This table holds calculated elastic constant C12, transverse speed of sound and shear modulus for 12 crystals of space group P3m1. The method was MACE-MPA-0, and the program MACE 0.3.16. Whether each of these crystals can actually be prepared is not established by such calculations. Some are known only as computed structures.

```
crystal,C12 (GPa),transverse speed of sound (km/s),shear modulus (GPa)
LiCrAsCl,32,2.19,18.47
Mg2Cd2TeS3,37,1.94,14.37
AlGa2SbP2,44,2.81,32.38
Mg2ZnS3,44,2.91,22.25
Al2GaP2N,64,3.75,45.55
NiCuSn2,78,2.07,34.76
Mg4SiSnO8,81,2.48,23.09
MgZn4CdO6,93,2.55,33.34
MnWAsP,103,3.14,99.57
ZrNb2VN4,161,4.57,155.75
AlWN2,195,2.87,73.50
TiNbN2,201,3.15,56.02
```

The data show that a higher transverse speed of sound is usually found alongside a higher shear modulus. Against the tendency, NiCuSn2 shows a higher shear modulus than Mg2ZnS3 (34.76 GPa against 22.25 GPa) together with a lower transverse speed of sound (2.07 km/s against 2.91 km/s). Of all entries, ZrNb2VN4 has the highest transverse speed of sound (4.57 km/s) and Mg2Cd2TeS3 the lowest (1.94 km/s). Of the crystals listed, 4 contain nitrogen. Their mean transverse speed of sound is 3.58 km/s, while that of the others is 2.51 km/s.